**Data for crystals of space group R3m that contain phosphorus: calculated density and volume per atom**

We calculated the density and volume per atom of 9 crystals of space group R3m that contain phosphorus with GFN1-xTB. The calculations were run in tblite, and the results are collected in the table below. The mean atomic mass needs no calculation of this kind, since it is fixed by the formula of each crystal.

| crystal | density (g/cm³) | mean atomic mass (u) | volume per atom (Å³) |
|---|---|---|---|
| AlB6P7 | 2.775 | 22.05 | 13.193 |
| Al5As2P2N | 3.039 | 36.07 | 19.710 |
| B8AsP3N4 | 3.507 | 19.40 | 9.184 |
| Al5As4P | 3.582 | 46.56 | 21.581 |
| B5As2P2N | 4.124 | 27.98 | 11.267 |
| AlIn6P7 | 4.291 | 66.62 | 25.779 |
| Ga5As2P2N | 4.505 | 57.44 | 21.175 |
| Ga2In3As3P2 | 5.059 | 77.06 | 25.295 |
| In5As2P2N | 5.312 | 79.99 | 25.004 |

Broadly, the mean atomic mass follows the volume per atom: a larger volume per atom mostly goes with a higher mean atomic mass. Compare AlIn6P7 with In5As2P2N: the volume per atom of AlIn6P7 is larger (25.779 Å³ against 25.004 Å³), while its mean atomic mass is lower (66.62 u against 79.99 u). This runs against the tendency. The 3 crystals that contain boron have a mean volume per atom of 11.215 Å³. For the others the mean is 23.091 Å³.

Calculations of this kind do not show whether all of these crystals can be made. Some of them exist only on paper.